# The Fermi velocity and density of states near the Fermi level of crystals of three elements

For 9 crystals of three elements, the table gives the Fermi velocity and density of states near the Fermi level as calculated with LDA+SOC in GPAW. All structures used here had previously been relaxed with PBEsol. No calculation is needed for the mean atomic mass, which follows from the formula.

<table>
<tr><th>crystal</th><th>mean atomic mass (u)</th><th>mean Fermi velocity (×10⁵ m/s)</th><th>DOS within 0.2 eV of the Fermi level (states/eV per atom)</th></tr>
<tr><td>Hf2NiRu (P4/mmm)</td><td>129</td><td>3.9</td><td>0.71</td></tr>
<tr><td>ZrRuSi (half-Heusler)</td><td>73</td><td>2.7</td><td>1.46</td></tr>
<tr><td>Cu2AsF (P-4m2)</td><td>55</td><td>6.9</td><td>0.24</td></tr>
<tr><td>Cu2NF (P-4m2)</td><td>40</td><td>3.6</td><td>0.32</td></tr>
<tr><td>NbRuSi (half-Heusler)</td><td>74</td><td>3.2</td><td>1.19</td></tr>
<tr><td>Ta2SeC (Imm2)</td><td>113</td><td>3.2</td><td>0.18</td></tr>
<tr><td>Zr2NiPt (Amm2)</td><td>109</td><td>3.2</td><td>0.64</td></tr>
<tr><td>VRuSi (half-Heusler)</td><td>60</td><td>2.3</td><td>1.48</td></tr>
<tr><td>Cu2PF (P-4m2)</td><td>44</td><td>6.6</td><td>0.25</td></tr>
</table>

Where the Fermi velocity is higher, the density of states near the Fermi level is mostly lower. An exception is Hf2NiRu: its Fermi velocity is higher than that of Ta2SeC (3.9 ×10⁵ m/s against 3.2 ×10⁵ m/s), yet its density of states near the Fermi level is higher (0.71 states/eV per atom against 0.18 states/eV per atom). Of the crystals listed, VRuSi has the highest density of states near the Fermi level, at 1.48 states/eV per atom, and Ta2SeC the lowest density of states near the Fermi level, at 0.18 states/eV per atom.